# Values of maximum shift of a host atom and defect formation energy for point defects in crystals that contain gallium

For 9 point defects in crystals that contain gallium, the maximum shift of a host atom and defect formation energy were computed with PET-OMat-S using UPET 0.3.1, and the results are given in the table.

| crystal | crystal structure | defect | max. shift of a host atom (Å) | defect formation energy (eV) |
|---|---|---|---|---|
| Ga3AsP2 | Cm | P-on-As antisite (site 2 of 2), cell of 36 atoms | 0.08 | -0.19 |
| AlGa2As2P | Imm2 | Ga-on-Al antisite, cell of 30 atoms | 0.01 | 0.36 |
| AlGaIn2As4 | Pmm2 | In-on-Al antisite, cell of 32 atoms | 0.15 | 0.48 |
| GaFe6Bi | P-6m2 | Fe vacancy (site 2 of 2), cell of 23 atoms | 0.32 | 0.57 |
| RbGaSbH | P3m1 | Ga-on-Sb antisite, cell of 36 atoms | 0.18 | 1.38 |
| Ga2SbP | R3m | Sb interstitial, cell of 29 atoms | 2.07 | 2.57 |
| AlGa2As3 | P-4m2 | As vacancy (site 3 of 3), cell of 23 atoms | 0.89 | 2.71 |
| Al2Ga4As5N | Pm | Al vacancy (next to 1 N), cell of 23 atoms | 0.76 | 3.20 |
| Ga3AlN4 | Cm | Ga vacancy (site 2 of 3), cell of 31 atoms | 0.20 | 6.86 |

There is a general tendency for the defect formation energy to be higher when the maximum shift of a host atom is larger. The tendency does not hold for the Sb interstitial in Ga2SbP and the Ga vacancy in Ga3AlN4: the Sb interstitial in Ga2SbP has the larger maximum shift of a host atom of the two, 2.07 Å against 0.20 Å, but its defect formation energy, 2.57 eV, is lower than that of the Ga vacancy in Ga3AlN4, 6.86 eV. All defects considered are neutral. Their energies are given for atoms exchanged with the pure elements.